### Calculated volume per atom and band gap for crystals that contain oxygen

Here are 9 crystals that contain oxygen with their volume per atom and band gap, calculated with PBE+U using SIESTA. The mean atomic mass in the table is not a calculated result. It follows directly from the formula.

```
crystal    structure  volume per atom (Å³)  band gap (eV)  mean atomic mass (u)
MgO        rock salt                   9.8          4.229                 20.15
NiCO3           R-3c                   9.3          3.220                 23.74
Mg2CrSeO8       Amm2                  12.8          2.603                 25.63
SrCaTi2O6     P4/mmm                  12.2          2.249                 31.94
ZrTiO4          P2_1                  11.1          2.626                 33.85
CdCO3           R-3c                  11.9          2.727                 34.48
ZrTi3S5O3       Amm2                  18.1          0.000                 36.93
Li2TaNbO6         R3                  10.9          3.388                 38.37
HfGeO4         I-4m2                  12.9          2.401                 52.52
```

There is a tendency for a larger band gap to come with a smaller volume per atom. MgO doesn't follow this. Its band gap is larger than that of NiCO3 (4.229 eV against 3.220 eV), yet its volume per atom, 9.8 Å³, is larger than the 9.3 Å³ of NiCO3. Averaged over the 3 crystals that contain titanium, the band gap comes to 1.625 eV. For the rest it is 3.095 eV. Of all the crystals here, MgO has the largest band gap (4.229 eV) and ZrTi3S5O3 the smallest (0.000 eV).

One caveat: calculations like these can't show that every crystal here can be made, and some exist only on paper.